## Hafnium-doped crystals and their calculated density of states near the Fermi level, distance to the site's neighbours and change in volume per atom

This table gives the density of states near the Fermi level, distance to the site's neighbours and change in volume per atom of 8 hafnium-doped crystals as calculated with r2SCAN in the unnamed plane-wave code.

\begin{tabular}{lrrrrr}
\hline
crystal & crystal structure & defect & DOS within 0.4 eV of the Fermi level (states/eV per atom) & mean distance to neighbours (Å) & change in volume (\%) \\
\hline
Ba5Ga5Sn & P-6m2 & Hf-doped, cell of 33 atoms & 0.4 & 3.36 & -3.5 \\
ZrTe & WC type & Hf-doped, cell of 36 atoms & 0.2 & 2.91 & -0.2 \\
ZrAl3 & I4/mmm & Hf-doped, cell of 32 atoms & 0.3 & 2.89 & -0.3 \\
ZrNb3C4 & R-3m & Hf-doped, cell of 32 atoms & 0.3 & 2.30 & -0.3 \\
Ti4Mo4C5 & Cm & Hf-doped, cell of 26 atoms & 0.5 & 2.25 & 1.1 \\
Nb2GaC & P6\_3/mmc & Hf-doped, cell of 32 atoms & 0.4 & 2.23 & 0.6 \\
TiC & rock salt & Hf-doped, cell of 32 atoms & 0.1 & 2.22 & 1.6 \\
Ti2AlC & P6\_3/mmc & Hf-doped, cell of 32 atoms & 0.4 & 2.20 & 1.3 \\
\hline
\end{tabular}

In most pairs of crystals, the one with the larger change in volume per atom has the smaller distance to the site's neighbours. Compare Hf-doped ZrTe with Hf-doped ZrNb3C4: although Hf-doped ZrTe has the larger change in volume per atom, −0.2 % as opposed to −0.3 %, its distance to the site's neighbours (2.91 Å) is larger than that of Hf-doped ZrNb3C4 (2.30 Å).